Crystals of space group P2/m, calculated Young's modulus, density and longitudinal speed of sound

This table covers 15 crystals of space group P2/m. Listed are Young's modulus, density and longitudinal speed of sound, calculated at the PET-OMat-S level with UPET.

| crystal | Young's modulus (GPa) | density (g/cm³) | longitudinal speed of sound (km/s) |
|---|---|---|---|
| FeRuTe2Se2 | 156.86 | 7.860 | 5.0 |
| FeNiPdPt | 257.85 | 13.144 | 5.3 |
| HfTi2TaN4 | 347.84 | 10.150 | 6.7 |
| NbMoAs4 | 190.09 | 7.568 | 5.4 |
| Y3Sc2AlN6 | 264.05 | 5.099 | 7.8 |
| CoNiRu2Si8 | 95.57 | 5.312 | 6.2 |
| Al5Cu2Ru3 | 228.50 | 6.995 | 6.4 |
| Y4Sc3AlN8 | 273.35 | 5.115 | 7.9 |
| Ta3IrO8 | 208.22 | 10.072 | 5.8 |
| Zr2Hf3TiN6 | 342.35 | 10.190 | 6.4 |
| Pb4TeSeS2 | 59.35 | 7.660 | 3.2 |
| NaScZn4As4 | 85.94 | 5.193 | 4.5 |
| Al8CoNi4Rh | 216.27 | 5.396 | 6.9 |
| CaY2Te2Se2 | 57.15 | 4.666 | 3.8 |
| Ta3Nb2Ru5 | 231.56 | 12.760 | 5.2 |

Crystals with a higher longitudinal speed of sound mostly have a higher Young's modulus as well. CoNiRu2Si8 and Ta3Nb2Ru5 run against this tendency. CoNiRu2Si8 has the higher longitudinal speed of sound, 6.2 km/s against 5.2 km/s, yet its Young's modulus is lower: 95.57 GPa against 231.56 GPa.